## Crystals of two elements and their calculated minimum direct gaps

For 10 crystals of two elements, the minimum direct gaps were calculated with MS2, using VASP 6.6.1, and the results are collected in the table. The structures used here had been relaxed beforehand with a different method, PBE. The mean atomic mass is given for reference and is obtained from the formula alone.

```
crystal            mean atomic mass (u)  minimum direct gap (eV)
Al2O3 (C2/m)                       20.4                    5.121
AlN (wurtzite)                     20.5                    4.383
MgF2 (Pnma)                        20.8                    6.443
CaF2 (Pnma)                        26.0                    7.699
SiS2 (I-42d)                       30.7                    3.903
TeO2 (P2_12_12_1)                  53.2                    3.244
WO3 (P4/nmm)                       58.0                    0.671
SiGe11 (Cm)                        68.9                    0.287
HfO2 (fluorite)                    70.2                    3.880
HfO2 (P2_1/c)                      70.2                    4.177
```

The mean atomic mass and the minimum direct gap move mostly in opposite directions: a higher mean atomic mass usually goes with a smaller minimum direct gap. HfO2 (P2_1/c) and TeO2 go against this tendency: HfO2 (P2_1/c) has the higher mean atomic mass (70.2 u against 53.2 u), yet its minimum direct gap is larger, 4.177 eV against 3.244 eV. The comparison of CaF2 with Al2O3 shows yet another exception of the same kind. With 26.0 u, CaF2 has the higher mean atomic mass (against 20.4 u for Al2O3), and still its minimum direct gap, 7.699 eV, is larger than the 5.121 eV obtained for Al2O3. The minimum direct gap spans from 0.287 eV for SiGe11 to 7.699 eV for CaF2. SiGe11 and HfO2 (fluorite) sit almost level in mean atomic mass (68.9 u and 70.2 u), while their minimum direct gap values, 0.287 eV and 3.880 eV, are well apart.